Crystals of space group P-3m1: volume per atom, minimum direct gap and density

The following table reports calculated volume per atom, minimum direct gap and density for 8 crystals of space group P-3m1. The calculations were made with LAK, and VASP 6.6.1 was used throughout.

```
crystal   volume per atom (Å³)  minimum direct gap (eV)  density (g/cm³)
Ca2NCl                    19.4                    2.676            2.768
Cs2NaCl3                  34.2                    5.166            3.202
Ca3SeO2                   17.7                    2.353            3.616
SiGe2                     22.8                    1.206            4.204
Sr3SeO2                   21.7                    2.643            4.766
Ba3SeO2                   26.5                    2.291            5.462
SnPb2S3                   27.5                    0.829            6.333
AlIn2N3                   11.4                    1.805            7.257
```

The highest density in the table belongs to AlIn2N3 (7.257 g/cm³). The lowest is that of Ca2NCl (2.768 g/cm³). A tendency is apparent: the density is mostly lower in those crystals where the minimum direct gap is larger. An exception is found in Ba3SeO2 and SiGe2. The minimum direct gap of Ba3SeO2 is larger (2.291 eV against 1.206 eV), but its density, at 5.462 g/cm³, is higher than that of SiGe2, at 4.204 g/cm³. The series Ca3SeO2 3.616 g/cm³, Sr3SeO2 4.766 g/cm³, Ba3SeO2 5.462 g/cm³ differs in one element only, taken successively down a group, and the density grows with each step.